### A table of work function and density of states near the Fermi level for films with (001) faces

Below are 11 films with (001) faces with their work function and density of states near the Fermi level, each calculated with PBE using PySCF.

```
crystal        crystal structure                     film  work function (eV)  DOS within 0.2 eV of the Fermi level (states/eV per atom)
Te(001)                    Pm-3m                   16.0 Å               3.711                                                      0.588
WSiGe(001)                  Cmcm                    4.6 Å               4.811                                                      0.843
Pd(001)                        –  14 Å, Pd at the surface               4.844                                                      2.254
WSi2(001)                      –  12 Å, Si at the surface               4.540                                                      0.502
AgAu4(001)                  Immm                   14.7 Å               4.941                                                      0.278
Al2Ag2Sn(001)                  –  10 Å, Sn at the surface               4.060                                                      0.337
In(001)                      bcc                   11.5 Å               3.746                                                      0.536
Fe2NiW2(001)                   –    7 Å, W at the surface               4.904                                                      1.480
W3Si4As2(001)                  –  12 Å, As at the surface               4.940                                                      0.672
AlAs(001)              rock salt                    8.0 Å               5.017                                                      0.550
W3Si4Ge2(001)                  –  12 Å, Ge at the surface               4.550                                                      0.607
```

Across the table, the work function does not follow the density of states near the Fermi level in any obvious way.